The density, shear modulus and bulk modulus reported here for 13 crystals of four elements are calculated values. They were obtained with MACE, using MACE-MPA-0+D3(BJ).

| crystal | density (g/cm³) | shear modulus (GPa) | bulk modulus (GPa) |
|---|---|---|---|
| ZrHfBr2Cl6 (P1) | 3.66 | 7.3 | 13 |
| CsPbBr2Cl (P4/mmm) | 4.43 | 9.2 | 22 |
| MgAg2GeS4 (Aem2) | 4.15 | 12.9 | 59 |
| Zn2Cd2Te3Se (Fmm2) | 5.64 | 15.7 | 48 |
| InBi4SbTe9 (Cm) | 7.47 | 16.6 | 37 |
| Na2ZnPbO4 (C222_1) | 5.01 | 17.4 | 59 |
| Bi2Sb2Te5S (C2/m) | 7.00 | 17.6 | 34 |
| Hf3PtSe5S3 (P3m1) | 7.52 | 21.7 | 44 |
| CuSiSbS (R3m) | 4.78 | 25.0 | 63 |
| MgZn3Hg2O6 (C2) | 7.19 | 25.2 | 109 |
| Be2SiGeP4 (I-4) | 3.04 | 54.2 | 99 |
| Sc2SiGeO7 (Cm) | 3.77 | 59.0 | 148 |
| Ba4Zr3HfO12 (Im-3m) | 6.59 | 92.0 | 158 |

With 7.52 g/cm³, Hf3PtSe5S3 has the highest density of all crystals in the table, whereas the density of Be2SiGeP4 is lowest, at 3.04 g/cm³. The density does not follow the shear modulus in any clear way for these crystals. Averaged over the 3 crystals that contain germanium, the density is 3.65 g/cm³. For the other crystals, the average is 5.93 g/cm³.